## Calculated band gap and formation energy for a set of crystals of space group R3

For 14 crystals of space group R3, the band gap and formation energy were computed with PBEsol in VASP 6.6.1. The table shows them.

| crystal | band gap (eV) | formation energy (eV/atom) |
|---|---|---|
| Y3Al4InO12 | 3.567 | −3.0016 |
| LaAl2GaO6 | 3.914 | −2.8532 |
| BaCe2SnO6 | 1.423 | −2.8340 |
| LiNb2AgO6 | 2.072 | −2.2899 |
| LaAlFe2O6 | 0.496 | −2.2622 |
| Al3In3WO12 | 2.793 | −2.2548 |
| Li4TaV2BiO12 | 1.321 | −2.1748 |
| V3Al3N8 | 0.253 | −0.9124 |
| Al3Pt4Ge | 0.000 | −0.8535 |
| TiZnSb2S6 | 0.702 | −0.6163 |
| TiNiBi2S6 | 0.000 | −0.5615 |
| Nb3AlPtMo3 | 0.000 | −0.2644 |
| Cu3AuPd2Sn6 | 0.000 | −0.2633 |
| ZrCdAu6Se6 | 0.438 | −0.2447 |

ZrCdAu6Se6 has the highest formation energy in the table (−0.2447 eV/atom). The lowest formation energy belongs to Y3Al4InO12 (−3.0016 eV/atom). As a tendency, a larger band gap goes with a lower formation energy. Not every pair follows the tendency. ZrCdAu6Se6 has a larger band gap than Al3Pt4Ge (0.438 eV against 0.000 eV), yet its formation energy of −0.2447 eV/atom is higher than the −0.8535 eV/atom of Al3Pt4Ge. Al3In3WO12 is another exception. Its band gap is larger than that of BaCe2SnO6 (2.793 eV against 1.423 eV), yet its formation energy is higher (−2.2548 eV/atom against −2.8340 eV/atom). Averaged over the 7 crystals that contain oxygen, the formation energy is −2.5244 eV/atom, against −0.5309 eV/atom for the rest.